### Crystals of two elements: band gap and effective hole mass

The table below lists the band gap and effective hole mass of 11 crystals of two elements. All values were calculated with PBEsol in GPAW 26.7.0. The structures were not relaxed at the level used here. They were relaxed beforehand with r2SCAN.

<table>
<tr><th>crystal</th><th>band gap (eV)</th><th>hole mass (mₑ)</th></tr>
<tr><td>Si3P4 (P-43m)</td><td>0.3</td><td>0.3</td></tr>
<tr><td>CuI (zinc blende)</td><td>0.8</td><td>0.4</td></tr>
<tr><td>PbCl2 (Pnma)</td><td>3.7</td><td>2.0</td></tr>
<tr><td>CaCl2 (rutile)</td><td>5.2</td><td>2.1</td></tr>
<tr><td>Sn3P4 (P-43m)</td><td>0.9</td><td>0.4</td></tr>
<tr><td>Y2O3 (P-3m1)</td><td>4.1</td><td>0.9</td></tr>
<tr><td>ZnS (P6_3mc)</td><td>2.0</td><td>0.4</td></tr>
<tr><td>Si5Ge7 (R3)</td><td>0.3</td><td>0.1</td></tr>
<tr><td>MgTe (zinc blende)</td><td>2.2</td><td>0.4</td></tr>
<tr><td>GeTe (R3m)</td><td>0.5</td><td>0.2</td></tr>
<tr><td>Ge7C5 (R3)</td><td>0.5</td><td>0.3</td></tr>
</table>

The effective hole mass ranges from 0.1 mₑ for Si5Ge7 to 2.1 mₑ for CaCl2. Crystals with a larger effective hole mass tend to have a larger band gap as well.

Si3P4 and GeTe run against this tendency. Si3P4 has the larger effective hole mass (0.3 mₑ against 0.2 mₑ), yet its band gap is smaller (0.3 eV against 0.5 eV). Among the 3 entries that contain germanium, the mean effective hole mass is 0.2 mₑ. Among the other entries, it is 0.9 mₑ.